The table gives the mean nearest-neighbour distance and density of 18 crystals of space group Imm2, all of which I computed at the r2SCAN level using VASP 6.6.1.

```
crystal      mean nearest-neighbour distance (Å)  density (g/cm³)
Mg2ZnIn                                    2.881             4.57
Au3Sn                                      2.790            15.08
ZnCdHgTe3                                  2.752             6.38
Li2SnTe3                                   2.736             4.37
MgZn2Te3                                   2.669             4.92
AlGa6Sb7                                   2.656             5.32
In5As3P2                                   2.588             5.22
Hf3Si3As8                                  2.465             6.52
AlGa4As4P                                  2.420             4.75
Ga2BSb2As                                  2.342             5.62
Hf2GeC                                     2.337            12.00
Si4Ge4PbC                                  2.313             5.02
NiSi2P3                                    2.206             3.37
TiTaN2                                     2.165            10.34
Zn3Sn2O5                                   1.986             5.50
Cs2Al2As2O7                                1.967             3.93
Ti2SiGeO8                                  1.838             4.72
Si2SnPbO8                                  1.811             6.77
```

Within this table, the density and the mean nearest-neighbour distance appear to be unrelated. A nearly identical density (4.75 g/cm³ for AlGa4As4P, 4.72 g/cm³ for Ti2SiGeO8) does not imply a similar mean nearest-neighbour distance: the values are 2.420 Å and 1.838 Å.